For 12 crystals of space group R-3m that contain sulfur, Poisson's ratio, longitudinal speed of sound and density were calculated with PET-OMAD-S using UPET 0.3.1. The results are given below.

```
crystal,Poisson's ratio,longitudinal speed of sound (km/s),density (g/cm³)
NaScS2,0.2301,5.990,2.79
NaPt2S3,0.3008,2.894,6.98
NaLaS2,0.3577,4.915,3.75
CsLuS2,0.2855,3.455,5.75
TlBiS2,0.2837,3.077,7.61
Mg8TeSe4S3,0.2312,5.598,3.83
LiSbS2,0.2740,4.241,4.04
NaYS2,0.2238,5.220,3.31
SrCa4S5,0.2333,6.119,2.93
KLuS2,0.3058,3.789,4.80
TaBiS2,0.3379,3.812,9.74
Ti3SiS8,0.2490,5.396,3.22
```

Of all entries, NaLaS2 shows the highest Poisson's ratio (0.3577) and NaYS2 the lowest (0.2238). Where the Poisson's ratio is higher, the density is usually higher too. The tendency does not hold for NaLaS2 compared with TlBiS2. With Poisson's ratio values of 0.3577 and 0.2837, their densities are 3.75 g/cm³ and 7.61 g/cm³, so the density of NaLaS2 is lower.